Using GPAW 26.7.0 with MS2, we computed band gaps for 8 crystals that contain magnesium. The values follow. These calculations use structures relaxed with PBEsol. The column of mean atomic mass needs no calculation, since the formula fixes it.

```
crystal   structure  band gap (eV)  mean atomic mass (u)
MgSiN2       Pna2_1           4.46                  20.1
Mg2SeS        P-4m2           3.48                  39.9
Mg3TeS2        P31m           2.91                  44.1
Mg5Au           R32           0.00                  53.1
Mg5Pb           R32           0.00                  54.8
Mg3ZnSe4      Pm-3m           0.00                  56.8
Mg2AsI          R3m           1.33                  62.6
MgScAu2     Heusler           0.00                 115.8
```

Crystals whose band gap is larger tend to have a lower mean atomic mass. One case against the tendency is Mg2AsI versus Mg5Au: band gap 1.33 eV against 0.00 eV, but mean atomic mass 62.6 u against 53.1 u, so the mean atomic mass of Mg2AsI is higher.